# The minimum optical phonon frequency and mean nearest-neighbour distance of crystals of three elements

Here we look at 9 crystals of three elements. For each one, the table gives the minimum optical phonon frequency and mean nearest-neighbour distance as calculated with MACE-MPA-0 using MACE 0.3.16.

```
crystal,min. optical phonon at Γ (cm⁻¹),mean nearest-neighbour distance (Å)
InAlN2 (P-6m2),-321.01,2.09
Ag3AsO3 (R3c),31.49,2.01
Co3Cu2Pd (P3m1),65.03,2.52
RuMoSi4 (Cmme),68.58,2.55
NiIrSi2 (Pmn2_1),90.11,2.36
Si4SnC5 (R3m),92.70,1.92
NiAgPt2 (P4/mmm),100.42,2.75
TaNbN2 (Pc),117.58,2.22
TiVC2 (P4/mmm),241.33,2.12
```

Among these crystals, TiVC2 has the highest minimum optical phonon frequency (241.33 cm⁻¹). The lowest value, −321.01 cm⁻¹, is found for InAlN2. A first guess might be that minimum optical phonon frequency and mean nearest-neighbour distance go together, but in this table they show no clear relation. Whenever a phonon frequency in the table is negative, read it as an imaginary frequency. This means that the structure, as given, is not stable.